Results for crystals of space group C2/m: densities of states near the Fermi level

For 16 crystals of space group C2/m, the densities of states near the Fermi level were calculated with HSE06, using VASP 6.6.1. The results are given in the table below. All calculations used structures that had been relaxed beforehand with r2SCAN. The mean atomic mass column follows from the chemical formula and does not depend on the calculations.

```
crystal,DOS within 0.2 eV of the Fermi level (states/eV per atom),mean atomic mass (u)
Cu3BiTe4,0.30,114
InSb,0.45,118
Au3BiSe4,0.15,139
Zr3HfN4,0.25,64
WP2,0.18,82
Au3BiTe4,0.24,164
Ag3BiTe4,0.29,130
Cr2Mo2C3,0.44,47
Cu3SbTe4,0.33,103
Ag3SbTe4,0.35,119
Si7C,0.30,26
WAs2,0.26,111
CrP2,0.10,38
Al4CuRu,0.15,45
Al4CoCu,0.21,38
HfNb2MoC4,0.31,64
```

The mean atomic mass does not follow the density of states near the Fermi level in any clear way across this set.